### Calculated distance to the site's neighbours, substitution energy and change in volume per atom of tin-doped crystals

This table gives the distance to the site's neighbours, substitution energy and change in volume per atom for 12 tin-doped crystals. The values come from calculations with MACE-MPA-0, done in MACE 0.3.16.

```
crystal,crystal structure,defect,mean distance to neighbours (Å),substitution energy (eV),change in volume (%)
AlGaB4N6,Cm,"Sn-doped, cell of 72 atoms",1.956,6.4,1.8
GaIn3S6,R3,"Sn-doped, cell of 30 atoms",2.635,0.5,0.7
Th2SbN2,I4/mmm,"Sn-doped, −2% biaxial strain in the (001) plane, cell of 25 atoms",3.834,0.6,0.6
Al2In3N5,R3m,"Sn-doped, cell of 40 atoms",2.085,-0.4,0.0
ScTlS2,P6_3/mmc,"Sn-doped, +1% biaxial strain in the (0001) plane, cell of 32 atoms",2.642,4.0,0.9
GaIn5N6,P31m,"Sn-doped, cell of 36 atoms",2.132,0.5,-0.2
TiAs,P6_3/mmc,"Sn-doped, cell of 32 atoms",2.778,1.3,0.8
NiS2,Pa-3,"Sn-doped, cell of 24 atoms",2.656,1.3,6.4
CrSb2,Pnnm,"Sn-doped, cell of 24 atoms",2.796,0.4,0.2
Hf2TiCN2,P-3m1,"Sn-doped, cell of 24 atoms",2.294,5.9,0.5
Th3Tl5,Cmcm,"Sn-doped, cell of 32 atoms",3.314,-0.7,-0.1
InAlN2,I-42d,"Sn-doped, +1.2% biaxial strain in the (001) plane, cell of 32 atoms",2.130,0.1,0.6
```

The change in volume per atom is largest for Sn-doped NiS2, with 6.4 %. It is smallest for Sn-doped GaIn5N6, with -0.2 %. Most crystals with a higher substitution energy also have a larger change in volume per atom. The rule is not strict. Sn-doped Hf2TiCN2 does not fit the pattern when set beside Sn-doped GaIn3S6. Its substitution energy is higher (5.9 eV against 0.5 eV). Its change in volume per atom is smaller (0.5 % against 0.7 %). The same holds for Sn-doped GaIn5N6 and Sn-doped InAlN2. The substitution energy of Sn-doped GaIn5N6 is 0.5 eV, and that of Sn-doped InAlN2 is 0.1 eV. So Sn-doped GaIn5N6 has the higher substitution energy. But the change in volume per atom of Sn-doped GaIn5N6 is smaller, with -0.2 % against 0.6 %. Among the crystals, 3 contain sulfur. Their mean change in volume per atom is 2.7 %, against 0.5 % for the rest.

Each defect is neutral. Its energy is given for atoms exchanged with the pure elements.